## A look at lattice parameter a and density in crystals with the fluorite structure

Here are 12 crystals with the fluorite structure, with their lattice parameter a and density as calculated with PBE using VASP 6.6.1. No calculation was needed for the mean atomic mass, which the formula determines.

```
crystal  a (Å)  mean atomic mass (u)  density (g/cm³)
FeCo2    5.411                 57.90              7.3
FeNi2    5.412                 57.74              7.3
WSi2     5.886                 80.00              7.8
CsRe2    6.327                168.44             13.2
TeS2     6.549                 63.91              4.5
CsNb2    6.561                106.24              7.5
GeSe2    6.640                 76.86              5.2
BiP2     6.732                 90.31              5.9
SiSb2    6.833                 90.54              5.7
SrCl2    7.049                 52.84              3.0
RbP2     7.139                 49.14              2.7
TlI2     8.165                152.73              5.6
```

As a rule, the density falls as the lattice parameter a rises in this table. Not every pair fits. With a lattice parameter a of 6.327 Å, CsRe2 is ahead of FeCo2 at 5.411 Å, but its density of 13.2 g/cm³ is higher than the 7.3 g/cm³ of FeCo2. TlI2 tops the list for lattice parameter a with 8.165 Å, while FeCo2 comes last with 5.411 Å.